The volume per atom, density and net spin moment per atom of 15 crystals that contain oxygen were calculated with PBEsol. The program was the unnamed code. The results are in the table.

```
crystal      structure  volume per atom (Å³)  density (g/cm³)  net moment per atom (μB)
Co3TeO6             R3                 10.46             6.35                     0.901
TiTaO4          I4_1md                 11.11             7.29                     0.133
Li4Co3OF8           Cm                  9.31             4.16                     0.562
BaCaAlRuO6       F-43m                 11.46             5.82                     0.262
CaCo2Si4O12         C2                 11.18             3.61                     0.421
Hf2TiVO8            Cm                 12.93             6.25                     0.083
NaRuO2            R-3m                 10.56             6.14                     0.250
Gd2BiO2         I4/mmm                 20.21             9.13                     2.791
Mg2CdCo3O6          R3                 12.14             4.95                     0.751
Zn5CuO6           P3m1                 11.67             5.77                     0.034
Gd3YCu2O8         Amm2                 12.39             7.81                     1.499
TiTaO4            Cmmm                 11.08             7.32                     0.100
V2Mn2O7           C2/m                 12.02             4.07                     0.909
BaNi3O4           Cmmm                 14.29             5.48                     0.209
TiVO4           Pmn2_1                 10.87             4.15                     0.167
```

Is the net spin moment per atom related to the volume per atom here? The table shows no clear link. The net spin moment per atom ranges from 0.034 μB for Zn5CuO6 to 2.791 μB for Gd2BiO2.